### Formation energy and minimum optical phonon frequency for crystals that contain iridium

We calculated the formation energy and minimum optical phonon frequency of 16 crystals that contain iridium with SevenNet-0, using SevenNet, and the results are listed below.

```json
[
  {"crystal": "Al2CoIr", "structure": "P4/mmm", "formation energy (eV/atom)": -0.80, "min. optical phonon at Γ (cm⁻¹)": 112},
  {"crystal": "CuIr", "structure": "WC type", "formation energy (eV/atom)": 0.10, "min. optical phonon at Γ (cm⁻¹)": 103},
  {"crystal": "Al2CoIr", "structure": "Heusler", "formation energy (eV/atom)": -0.81, "min. optical phonon at Γ (cm⁻¹)": 92},
  {"crystal": "InAgIr4O8", "structure": "F-43m", "formation energy (eV/atom)": -0.56, "min. optical phonon at Γ (cm⁻¹)": 34},
  {"crystal": "Al3CoIr2", "structure": "C2/m", "formation energy (eV/atom)": -0.85, "min. optical phonon at Γ (cm⁻¹)": 70},
  {"crystal": "Al4CoNiIr2", "structure": "Cmmm", "formation energy (eV/atom)": -0.80, "min. optical phonon at Γ (cm⁻¹)": 77},
  {"crystal": "Ti2Al3IrRu4", "structure": "P4mm", "formation energy (eV/atom)": -0.84, "min. optical phonon at Γ (cm⁻¹)": 55},
  {"crystal": "NbIrRu2", "structure": "Heusler", "formation energy (eV/atom)": -0.25, "min. optical phonon at Γ (cm⁻¹)": 97},
  {"crystal": "LiIr6P4", "structure": "P-6m2", "formation energy (eV/atom)": -0.50, "min. optical phonon at Γ (cm⁻¹)": -32},
  {"crystal": "TiIr3O8", "structure": "P2/m", "formation energy (eV/atom)": -1.33, "min. optical phonon at Γ (cm⁻¹)": -165},
  {"crystal": "Ir2SiGe", "structure": "Heusler", "formation energy (eV/atom)": -0.19, "min. optical phonon at Γ (cm⁻¹)": -131},
  {"crystal": "CuIrWMo", "structure": "Pmm2", "formation energy (eV/atom)": -0.10, "min. optical phonon at Γ (cm⁻¹)": 58},
  {"crystal": "CuIr2", "structure": "fluorite", "formation energy (eV/atom)": 0.77, "min. optical phonon at Γ (cm⁻¹)": 63},
  {"crystal": "TiCu2Ir", "structure": "F-43m", "formation energy (eV/atom)": -0.35, "min. optical phonon at Γ (cm⁻¹)": 100},
  {"crystal": "PdIrGe", "structure": "P4/nmm", "formation energy (eV/atom)": -0.37, "min. optical phonon at Γ (cm⁻¹)": 50},
  {"crystal": "Fe2Ni5Ir", "structure": "I4/mmm", "formation energy (eV/atom)": -0.01, "min. optical phonon at Γ (cm⁻¹)": 66}
]
```

Al2CoIr (P4/mmm) comes out on top in minimum optical phonon frequency, at 112 cm⁻¹, while TiIr3O8 sits at the bottom with -165 cm⁻¹. In this table there is no clear relation between minimum optical phonon frequency and formation energy. Negative values in this phonon table are the usual way of writing imaginary frequencies. If you see one, the structure is not stable as it stands.